## Table of outward shift of the neighbours and maximum shift of a host atom for point defects in crystals that contain rubidium

The table below lists the outward shift of the neighbours and maximum shift of a host atom of 9 point defects in crystals that contain rubidium, which I calculated with MACE-MPA-0+D3(BJ) in MACE.

```
crystal      crystal structure                                                                               defect  mean outward shift of neighbours (Å)  max. shift of a host atom (Å)
Cs2Rb2BrCl3               Pmm2  Cs vacancy (site 2 of 2), +0.8% biaxial strain in the (100) plane, cell of 31 atoms                                -0.011                          0.221
RbNiCl3               P6_3/mmc                                                         Ni vacancy, cell of 29 atoms                                 0.201                          0.252
Rb2KTaO8                 I-42m                                                         Rb vacancy, cell of 23 atoms                                 0.023                          0.168
Rb2ZnNiCl6               P-3m1                                                         Cl vacancy, cell of 29 atoms                                 0.226                          0.304
Rb2PtI6                  Fm-3m                                                          I vacancy, cell of 35 atoms                                -0.035                          0.216
CsRbSnI6                 F-43m                                                  Cs-on-Rb antisite, cell of 36 atoms                                 0.025                          0.025
Rb3CuO2                 P2_1/c                                            O vacancy (7-fold site), cell of 23 atoms                                -0.196                          0.198
RbKIBr                  P4/mmm                                                          I vacancy, cell of 31 atoms                                -0.004                          0.070
RbKSn2O3                  R-3m                                                          K vacancy, cell of 27 atoms                                 0.155                          0.155
```

Of all entries, the Cl vacancy in Rb2ZnNiCl6 shows the largest outward shift of the neighbours (0.226 Å), while the O vacancy in Rb3CuO2 shows the smallest outward shift of the neighbours (-0.196 Å). I see no clear relation between maximum shift of a host atom and outward shift of the neighbours in this table. I split the table into the 3 crystals that contain chlorine and the remainder. The mean outward shift of the neighbours is 0.139 Å in the first group and -0.005 Å in the second.